Comparing density of states near the Fermi level and mean nearest-neighbour distance among crystals of space group Cmmm

The table below lists the calculated density of states near the Fermi level and mean nearest-neighbour distance of 14 crystals of space group Cmmm, obtained with PBEsol in GPAW 26.7.0.

| crystal | DOS within 0.2 eV of the Fermi level (states/eV per atom) | mean nearest-neighbour distance (Å) |
|---|---|---|
| TiAl6W | 0.25 | 2.68 |
| TiAl6Mo | 0.26 | 2.68 |
| TiNbAl6 | 0.31 | 2.70 |
| Al3Ni2Pt | 0.38 | 2.50 |
| ZrNbSi2N4 | 0.39 | 2.18 |
| In3Ni2Au | 0.51 | 2.65 |
| Zr2InCuAu | 0.64 | 2.69 |
| TiMoS4 | 0.67 | 2.35 |
| MgSc2V2Cd | 0.69 | 2.75 |
| HfMoS4 | 0.72 | 2.40 |
| HfMoSe4 | 0.76 | 2.52 |
| TaCr | 0.84 | 2.59 |
| CuRu | 1.29 | 2.55 |
| HfTa3 | 1.48 | 2.82 |

The largest mean nearest-neighbour distance in the table belongs to HfTa3 (2.82 Å), and the smallest to ZrNbSi2N4 (2.18 Å). Knowing the mean nearest-neighbour distance of a crystal here tells us little about its density of states near the Fermi level.